Formation energy and maximum atomic spin moment of crystals that contain oxygen

The following table gives the formation energy and maximum atomic spin moment of 17 crystals that contain oxygen. The values are results of PBE calculations carried out in Quantum ESPRESSO 7.5. The mean atomic mass is not a calculated result. It follows directly from the chemical formula.

| crystal | formation energy (eV/atom) | mean atomic mass (u) | max. spin moment of an atom (μB) |
|---|---|---|---|
| LiFePO4 (Pnma) | −1.9374 | 22.5 | 3.336 |
| MnPO4 (Cmcm) | −1.9735 | 25.0 | 3.200 |
| CaMgTi4O8 (Amm2) | −2.8702 | 27.4 | 0.087 |
| Li2NbFe3O8 (R-3m) | −1.7491 | 28.7 | 3.689 |
| LiMn2CuO4 (P-1) | −1.4496 | 30.5 | 3.215 |
| LuTiAl2O6 (P4/mmm) | −2.6650 | 37.3 | 0.961 |
| TiNbMo2O8 (C2/m) | −2.2742 | 38.4 | 0.630 |
| Zn2CuO3 (P3m1) | −1.0492 | 40.4 | 0.001 |
| CrInFeO4 (R3m) | −1.4473 | 41.0 | 3.452 |
| V2FeAuO7 (C2) | −1.7037 | 42.4 | 3.735 |
| NaLaRu2O6 (Amm2) | −1.6552 | 46.0 | 0.334 |
| LaTiO3 (P3m1) | −2.8501 | 47.0 | 0.673 |
| SrRuO3 (Imma) | −1.7751 | 47.3 | 1.075 |
| CrAgO2 (R-3m) | −1.3312 | 48.0 | 2.416 |
| La2VMnO6 (Fm-3m) | −2.6620 | 48.0 | 3.405 |
| LaFeSO2 (P4/mmm) | −1.7062 | 51.8 | 2.738 |
| RuBiO3 (R3m) | −0.8061 | 71.6 | 0.548 |

V2FeAuO7 shows the largest maximum atomic spin moment in the table (3.735 μB), Zn2CuO3 the smallest (0.001 μB). Ordering the crystals by maximum atomic spin moment does not bring the mean atomic mass into any recognisable order. Dividing the table by whether the crystals contain iron gives a mean maximum atomic spin moment of 3.390 μB for the 5 that do and 1.379 μB for those that do not.